# Crystals with the half-Heusler structure, minimum optical phonon frequency and lattice parameter a from calculation

This table gives minimum optical phonon frequency and lattice parameter a for 12 crystals with the half-Heusler structure, all values calculated with PET-OMat-S in UPET.

```json
[
  {"crystal": "ZnHgAs", "min. optical phonon at Γ (cm⁻¹)": 40.03, "a (Å)": 6.5411},
  {"crystal": "NiRuSi", "min. optical phonon at Γ (cm⁻¹)": 215.17, "a (Å)": 5.5146},
  {"crystal": "LiHgAs", "min. optical phonon at Γ (cm⁻¹)": 106.17, "a (Å)": 6.3940},
  {"crystal": "VRuSi", "min. optical phonon at Γ (cm⁻¹)": 177.21, "a (Å)": 5.7109},
  {"crystal": "VWSi", "min. optical phonon at Γ (cm⁻¹)": 171.17, "a (Å)": 5.9203},
  {"crystal": "CdCuSb", "min. optical phonon at Γ (cm⁻¹)": 98.06, "a (Å)": 6.3701},
  {"crystal": "HoPtSb", "min. optical phonon at Γ (cm⁻¹)": 124.13, "a (Å)": 6.5934},
  {"crystal": "AlInPt", "min. optical phonon at Γ (cm⁻¹)": 154.42, "a (Å)": 6.2269},
  {"crystal": "VFeBi", "min. optical phonon at Γ (cm⁻¹)": 180.67, "a (Å)": 5.9372},
  {"crystal": "TmNiAs", "min. optical phonon at Γ (cm⁻¹)": 172.50, "a (Å)": 6.0337},
  {"crystal": "ZnNiSb", "min. optical phonon at Γ (cm⁻¹)": 139.86, "a (Å)": 5.9441},
  {"crystal": "VFeSb", "min. optical phonon at Γ (cm⁻¹)": 220.64, "a (Å)": 5.7875}
]
```

VFeSb has the highest minimum optical phonon frequency in the table, at 220.64 cm⁻¹, and ZnHgAs the lowest, at 40.03 cm⁻¹. In most cases the minimum optical phonon frequency is lower where the lattice parameter a is larger. Although the lattice parameter a of HoPtSb is larger than that of CdCuSb (6.5934 Å against 6.3701 Å), its minimum optical phonon frequency is higher (124.13 cm⁻¹ against 98.06 cm⁻¹). The mean minimum optical phonon frequency is 106.23 cm⁻¹ for the 3 crystals that contain arsenic and 164.59 cm⁻¹ for the remainder.